# Summary of transverse speed of sound, lattice parameter a and density in crystals with the zinc-blende structure

Here we give calculated transverse speed of sound, lattice parameter a and density for 10 crystals with the zinc-blende structure. All values come from r2SCAN runs in GPAW 26.7.0.

```
crystal  transverse speed of sound (km/s)   a (Å)  density (g/cm³)
HgS                                 1.375  5.9481             7.34
CuCl                                1.425  5.3767             4.23
InAs                                2.296  6.1029             5.54
CuBr                                1.425  5.6688             5.23
AlN                                 6.357  4.3777             3.25
GaSb                                2.515  6.1224             5.54
HgSe                                1.312  6.2010             7.79
CdO                                 1.525  5.0727             6.53
CuI                                 1.611  6.0538             5.70
HgTe                                1.337  6.5748             7.67
```

Of all entries, AlN has the highest transverse speed of sound, at 6.357 km/s, and HgSe the lowest, at 1.312 km/s. Broadly, a higher density goes with a lower transverse speed of sound in this set. InAs runs against this trend: its density is higher than that of CuCl (5.54 g/cm³ against 4.23 g/cm³), yet its transverse speed of sound, at 2.296 km/s, is higher than the 1.425 km/s of CuCl.